## Comparison of lattice parameter c, density and mean nearest-neighbour distance across crystals of space group R32 that contain oxygen

For 10 crystals of space group R32 that contain oxygen, the lattice parameter c, density and mean nearest-neighbour distance were calculated with PET-MAD-S 1.6+D3(BJ), using UPET 0.3.1, and the results are collected in the following table. No calculation is needed for the mean atomic mass, which is determined by the formula of each crystal.

```json
[
  {"crystal": "LuYAl2O6", "mean atomic mass (u)": 41, "c (Å)": 12.5400, "density (g/cm³)": 7.0, "mean nearest-neighbour distance (Å)": 1.94},
  {"crystal": "AlInO3", "mean atomic mass (u)": 38, "c (Å)": 13.5533, "density (g/cm³)": 6.0, "mean nearest-neighbour distance (Å)": 1.96},
  {"crystal": "Sc2TiPbO6", "mean atomic mass (u)": 44, "c (Å)": 14.0913, "density (g/cm³)": 5.8, "mean nearest-neighbour distance (Å)": 1.97},
  {"crystal": "LaYAl2O6", "mean atomic mass (u)": 38, "c (Å)": 12.8635, "density (g/cm³)": 6.0, "mean nearest-neighbour distance (Å)": 1.98},
  {"crystal": "GaInO3", "mean atomic mass (u)": 47, "c (Å)": 13.8688, "density (g/cm³)": 7.0, "mean nearest-neighbour distance (Å)": 2.02},
  {"crystal": "KLiTa2O6", "mean atomic mass (u)": 50, "c (Å)": 13.7289, "density (g/cm³)": 7.0, "mean nearest-neighbour distance (Å)": 2.07},
  {"crystal": "ScInO3", "mean atomic mass (u)": 42, "c (Å)": 14.4246, "density (g/cm³)": 5.7, "mean nearest-neighbour distance (Å)": 2.09},
  {"crystal": "BaLa2TiO6", "mean atomic mass (u)": 56, "c (Å)": 15.9245, "density (g/cm³)": 5.3, "mean nearest-neighbour distance (Å)": 2.10},
  {"crystal": "CdSnO3", "mean atomic mass (u)": 56, "c (Å)": 14.3614, "density (g/cm³)": 7.2, "mean nearest-neighbour distance (Å)": 2.10},
  {"crystal": "BaZr3O6", "mean atomic mass (u)": 51, "c (Å)": 13.7621, "density (g/cm³)": 6.2, "mean nearest-neighbour distance (Å)": 2.13}
]
```

The mean nearest-neighbour distance and the mean atomic mass are seen to rise together in most cases, so that crystals with a larger mean nearest-neighbour distance tend to show a higher mean atomic mass. Exceptions do occur. For ScInO3, a mean nearest-neighbour distance of 2.09 Å is found together with a mean atomic mass of 42 u, and for GaInO3, a mean nearest-neighbour distance of 2.02 Å together with a mean atomic mass of 47 u. Thus ScInO3 has the larger mean nearest-neighbour distance, but its mean atomic mass is lower. At one end of the range lies BaZr3O6, whose mean nearest-neighbour distance of 2.13 Å is the largest in the table. At the other end lies LuYAl2O6, with 1.94 Å.